Calculation setup: PBEsol, code VASP. The table gives work function and mean nearest-neighbour distance for 11 films with (100) faces.

```
crystal        crystal structure                     film  work function (eV)  mean nearest-neighbour distance (Å)
Pd2Pt3(100)                 C2/m                    8.0 Å                5.30                               2.6702
InAu2Sb(100)                Pmmn                    4.4 Å                4.32                               2.7585
Ta2W(100)                   Fmmm                    6.4 Å                4.04                               2.6264
CoNiCu(100)                 Imm2                    3.7 Å                4.51                               2.3239
AlSnBrN2(100)              I-4m2                    7.4 Å                5.31                               2.0004
CoNiSi2(100)              Pmn2_1                    6.3 Å                4.81                               2.2081
Ta2FeO6(100)            P4_2/mnm                    9.6 Å                5.25                               1.9237
NaZnSb(100)                    –  11 Å, Na at the surface                3.55                               2.8218
InTe(100)                   C2/m                   11.5 Å                4.32                               2.9462
CaMgAg6(100)                   –   8 Å, Ca at the surface                3.48                               2.8373
TiSi(100)                      –  11 Å, Ti at the surface                3.92                               2.6059
```

Work function ranges from 3.48 eV for CaMgAg6(100) to 5.31 eV for AlSnBrN2(100). As work function goes up, mean nearest-neighbour distance mostly goes down: entries with a larger work function usually show a smaller mean nearest-neighbour distance.

The tendency breaks for Pd2Pt3(100) and CoNiCu(100). Although the work function of Pd2Pt3(100) (5.30 eV) is larger than that of CoNiCu(100) (4.51 eV), the mean nearest-neighbour distance of Pd2Pt3(100) (2.6702 Å) is larger than that of CoNiCu(100) (2.3239 Å). InAu2Sb(100) and TiSi(100) are another exception: InAu2Sb(100) has the larger work function (4.32 eV against 3.92 eV), yet its mean nearest-neighbour distance is larger (2.7585 Å against 2.6059 Å). With work function at 5.30 eV and 5.25 eV, Pd2Pt3(100) and Ta2FeO6(100) are almost equal there, yet their mean nearest-neighbour distance differs: 2.6702 Å against 1.9237 Å.